Computed density, formation energy and band gap for crystals that contain chlorine

The table below lists the density, formation energy and band gap of 10 crystals that contain chlorine, all of which were calculated with PBE in VASP.

| crystal | structure | density (g/cm³) | formation energy (eV/atom) | band gap (eV) |
|---|---|---|---|---|
| CsLiCl2 | P4/nmm | 3.0 | -1.9268 | 5.0 |
| CsRbSnCl6 | F-43m | 3.1 | -1.5340 | 2.6 |
| YH2Cl | P6/mmm | 3.1 | -1.0927 | 0.3 |
| LaY3Cl12 | P-6 | 3.4 | -2.3079 | 3.8 |
| Cs4PbCl6 | R-3c | 3.6 | -1.8137 | 4.3 |
| In2GeI3Cl3 | R3m | 4.0 | -0.6076 | 0.1 |
| Cs2Pb2I3Cl3 | P-4m2 | 4.3 | -1.2999 | 1.9 |
| CdNiPCl | I-4m2 | 5.0 | -0.0313 | 0.0 |
| Cu2Ag2BrCl3 | Pmm2 | 5.4 | -0.3098 | 0.0 |
| Ag2Hg2BrCl3 | Pmm2 | 6.1 | -0.3749 | 0.0 |

On the whole, the formation energy is lower where the band gap is larger, even if not every pair of crystals follows this pattern. Not all crystals follow the trend, as CsLiCl2 and LaY3Cl12 show. The band gap is larger for CsLiCl2 (5.0 eV versus 3.8 eV), but the formation energy of CsLiCl2, -1.9268 eV/atom, is higher than that of LaY3Cl12, -2.3079 eV/atom. For the 4 crystals that contain caesium, the mean formation energy is -1.6436 eV/atom, and for all other crystals in the table it is -0.7874 eV/atom. At the upper end of the formation energy values stands CdNiPCl with -0.0313 eV/atom, and at the lower end stands LaY3Cl12 with -2.3079 eV/atom.